### Results for crystals of space group P2/m that contain nitrogen: lattice parameter a and lattice parameter b

This table holds calculated values of the lattice parameter a and lattice parameter b for 9 crystals of space group P2/m that contain nitrogen, obtained with PET-MAD-S 1.6 in UPET 0.3.1. The column for mean atomic mass comes from the formula alone and not from the calculations.

```
crystal    a (Å)   b (Å)  mean atomic mass (u)
Ta6CN5     5.424  3.1101                    97
Hf2TiN2    5.442  3.1605                    87
HfWMo2N4   4.956  2.9204                    76
GaIn3N4    5.590  3.2182                    59
Nb6CN5     5.434  3.1196                    53
ZrNb2N3    5.511  3.1763                    53
Sc2GaInN4  5.413  3.1756                    41
YSc4GaN6   5.541  3.1944                    35
V6CN5      5.008  2.9011                    32
```

In most cases, a crystal with a larger lattice parameter b also has a larger lattice parameter a. Compared with Nb6CN5, Sc2GaInN4 has a larger lattice parameter b, 3.1756 Å against 3.1196 Å, but a lattice parameter a that is smaller, 5.413 Å against 5.434 Å. In the series V6CN5 2.9011 Å, Nb6CN5 3.1196 Å, Ta6CN5 3.1101 Å, in which a single element descends its group, the lattice parameter b changes direction along the way. Splitting the table, we find a mean lattice parameter b of 3.1961 Å for the 3 crystals that contain gallium and of 3.0647 Å for the rest. The lattice parameter b is largest for GaIn3N4, at 3.2182 Å, and smallest for V6CN5, at 2.9011 Å.